## Results for density of states near the Fermi level and maximum shift of a host atom of point defects in crystals that contain silicon

For 9 point defects in crystals that contain silicon, the density of states near the Fermi level and maximum shift of a host atom were calculated with r2SCAN+rVV10 in the unnamed code, and the results are collected in the following table.

```
crystal     crystal structure                                                defect  DOS within 0.4 eV of the Fermi level (states/eV per atom)  max. shift of a host atom (Å)
Nb2Si3C5                 P3m1             C vacancy (site 2 of 5), cell of 39 atoms                                                       0.34                          0.249
CaAl8Au4Si               P4mm     Au-on-Al antisite (site 1 of 4), cell of 28 atoms                                                       0.27                          0.099
CoCuSi4                  R-3m                          Cu vacancy, cell of 23 atoms                                                       0.26                          0.248
Sc2AlSi2               P4/mbm                   Si-on-Sc antisite, cell of 30 atoms                                                       0.37                          0.071
BaSi2               CdI2 type                   Ba-on-Si antisite, cell of 54 atoms                                                       0.33                          0.412
Si4C                     C2/m            Si vacancy (site 2 of 4), cell of 29 atoms                                                       0.10                          0.659
Zr2V2SiGe                P4mm                      V interstitial, cell of 25 atoms                                                       0.51                          0.921
Th2SiGe                Pmc2_1  Th vacancy (next to 4 Ge and 3 Si), cell of 31 atoms                                                       0.63                          0.215
ThCoSi3                  I4mm                   Th-on-Co antisite, cell of 25 atoms                                                       0.51                          0.986
```

The largest maximum shift of a host atom in the table is found for the Th-on-Co antisite in ThCoSi3 (0.986 Å), and the smallest maximum shift of a host atom for the Si-on-Sc antisite in Sc2AlSi2 (0.071 Å). For these crystals, knowledge of the density of states near the Fermi level gives no clear indication of the maximum shift of a host atom.